The table lists the volumes per atom of 11 crystals of space group P6/mmm, calculated with PBE in VASP. No calculation is needed for the mean atomic mass, which the formula fixes.

\begin{tabular}{lrr}
\hline
crystal & volume per atom (Å³) & mean atomic mass (u) \\
\hline
NaBe5H & 21.03 & 9.87 \\
Cr3B4 & 15.27 & 28.46 \\
RbAl2O3 & 12.20 & 31.24 \\
Be3Te & 20.82 & 38.66 \\
Al4Ir & 22.09 & 60.03 \\
Sc4PbF2 & 31.75 & 60.72 \\
Sr3CdF2 & 25.49 & 68.88 \\
KHoC & 25.76 & 72.01 \\
Sb2Te4O & 51.83 & 109.99 \\
LiHf3As2 & 23.21 & 115.38 \\
TlSe2 & 28.74 & 120.77 \\
\hline
\end{tabular}

The largest volume per atom in the table belongs to Sb2Te4O (51.83 Å³), the smallest to RbAl2O3 (12.20 Å³). Crystals with a larger volume per atom tend to have a higher mean atomic mass as well. Sc4PbF2 runs against this trend: its volume per atom is larger than that of LiHf3As2 (31.75 Å³ against 23.21 Å³), yet its mean atomic mass, at 60.72 u, is lower than the 115.38 u of LiHf3As2.